### Point defects in crystals that contain germanium: maximum shift of a host atom and outward shift of the neighbours

For 9 point defects in crystals that contain germanium, the table gives the maximum shift of a host atom and outward shift of the neighbours, as calculated with PBEsol in CP2K 2026.2.

| crystal | crystal structure | defect | max. shift of a host atom (Å) | mean outward shift of neighbours (Å) |
|---|---|---|---|---|
| NbGe2 | P6_222 | Nb-on-Ge antisite, cell of 27 atoms | 0.093 | 0.0 |
| SiGe3 | P3m1 | Ge vacancy (site 4 of 9), cell of 35 atoms | 0.481 | -0.4 |
| GeO2 | P4_12_12 | Ge vacancy, cell of 23 atoms | 0.744 | -0.4 |
| Si3Ge2Sn | Imm2 | Si-on-Sn antisite, cell of 30 atoms | 0.190 | -0.2 |
| SiGe2Sn | Cm | Sn vacancy (site 2 of 3), cell of 35 atoms | 2.063 | -0.7 |
| Ca2Ge2Sn | P4/mbm | Sn-on-Ca antisite, cell of 30 atoms | 0.041 | 0.0 |
| Si2Ge3C | P3m1 | Si-on-Ge antisite (next to 1 C), cell of 54 atoms | 0.068 | 0.0 |
| Ge2Sb2Te5 | Cm | Te vacancy (site 3 of 5), cell of 35 atoms | 0.392 | 0.1 |
| Hf3GeO8 | C2 | O vacancy (site 4 of 4), cell of 23 atoms | 0.380 | -0.3 |

The largest outward shift of the neighbours belongs to the Te vacancy in Ge2Sb2Te5, at 0.1 Å. The smallest belongs to the Sn vacancy in SiGe2Sn, at -0.7 Å. Crystals with a larger maximum shift of a host atom mostly have a smaller outward shift of the neighbours. The Te vacancy in Ge2Sb2Te5 and the Nb-on-Ge antisite in NbGe2 go against this. The Te vacancy in Ge2Sb2Te5 has the larger maximum shift of a host atom (0.392 Å against 0.093 Å), yet its outward shift of the neighbours is larger: 0.1 Å against 0.0 Å.